# Calculated lattice parameter a, formation energy and band gap of crystals of space group I4mm that contain bromine

Calculations with PBEsol in the unnamed code supply the lattice parameter a, formation energy and band gap of the 10 crystals of space group I4mm that contain bromine gathered in the following table.

```
crystal       a (Å)  formation energy (eV/atom)  band gap (eV)
Y2Bi3SbBr2O8   5.43                     -2.0875          0.960
Cs2InAgBrCl5   7.36                     -1.4243          0.589
Ac4BrCl3O4     5.97                     -3.1999          4.156
Ba4I2BrClF4    6.30                     -3.1373          4.261
Y2BiSb3Br2O8   5.37                     -2.0843          0.670
Cs2GePbIBr5    8.02                     -1.2893          0.858
Na2SiI5Br      7.85                     -0.8367          0.185
Ac4Br3ClO4     6.01                     -3.1368          4.028
Cs2SiI5Br      7.95                     -1.1091          0.167
Tl2SiI5Br      7.68                     -0.6186          0.000
```

At the top of the range in lattice parameter a stands Cs2GePbIBr5 with 8.02 Å, while Y2BiSb3Br2O8, with 5.37 Å, sits at the bottom. Where the lattice parameter a is larger, the formation energy is usually higher too.

One exception is Ba4I2BrClF4: its lattice parameter a is larger than that of Y2BiSb3Br2O8 (6.30 Å against 5.37 Å), yet its formation energy, -3.1373 eV/atom, is lower than that of Y2BiSb3Br2O8, -2.0843 eV/atom. Another counterexample involves Cs2GePbIBr5 and Tl2SiI5Br. The lattice parameter a of Cs2GePbIBr5 is larger, at 8.02 Å against 7.68 Å for Tl2SiI5Br, whereas its formation energy, -1.2893 eV/atom, is lower than that of Tl2SiI5Br, -0.6186 eV/atom. For the 4 crystals that contain oxygen, the lattice parameter a averages 5.70 Å, whereas the other crystals average 7.53 Å.